Crystals that contain aluminium, product of resistivity and mean free path and c-axis Drude plasma energy

I ran PBE calculations in FLEUR for 7 crystals that contain aluminium, and the table collects their product of resistivity and mean free path and c-axis Drude plasma energy. Structure relaxation was done earlier with PBEsol, and I kept those structures here. The mean atomic mass is not a calculated result. It follows from the formula.

```
crystal	structure	mean atomic mass (u)	resistivity × mean free path (×10⁻¹⁶ Ω m²)	c-axis Drude plasma energy (eV)
TiAl	WC type	37.4	7.7	3.6
TiAl	P4/mmm	37.4	8.7	4.6
AlCu	WC type	45.3	12.9	6.3
AlAg	R-3m	67.4	8.4	7.1
AlCu	R-3m	45.3	7.6	7.4
AlCu	P4/mmm	45.3	8.3	9.0
AlIn	P4/mmm	70.9	5.8	12.8
```

As a rule, the higher the mean atomic mass, the higher the c-axis Drude plasma energy, although the trend is not strict. AlAg does not fit the trend. Compared with AlCu (P4/mmm), its mean atomic mass is higher (67.4 u against 45.3 u), while its c-axis Drude plasma energy is lower (7.1 eV against 9.0 eV).